Films that contain lanthanum: density of states near the Fermi level and work function

Here we turn to 8 films that contain lanthanum. Their density of states near the Fermi level and work function, as calculated with PBEsol in CP2K, are listed in the table that follows. Before these calculations were made, the crystal structures had been relaxed with a different method, r2SCAN.

```
crystal        crystal structure    film  DOS within 0.2 eV of the Fermi level (states/eV per atom)  work function (eV)
La2InNi2(100)             P4/mbm   7.5 Å                                                       0.73               2.620
LaMg2Zn2(100)             I4/mmm   6.5 Å                                                       0.85               3.276
LaRhGe3(100)                I4mm   6.6 Å                                                       0.38               3.968
LaInO(100)                P4/nmm  10.1 Å                                                       0.25               2.342
LaPd2Ge2(100)             I4/mmm   4.3 Å                                                       0.77               3.891
La5As4P(010)                Immm   6.1 Å                                                       0.05               3.530
LaScGe(100)               I4/mmm   4.3 Å                                                       1.18               2.693
La2Sb(100)                I4/mmm   4.6 Å                                                       1.70               2.651
```

In this table, the work function and the density of states near the Fermi level show no clear relation to each other. Among the crystals, 3 contain germanium. Their work function averages 3.517 eV, and that of the others averages 2.884 eV.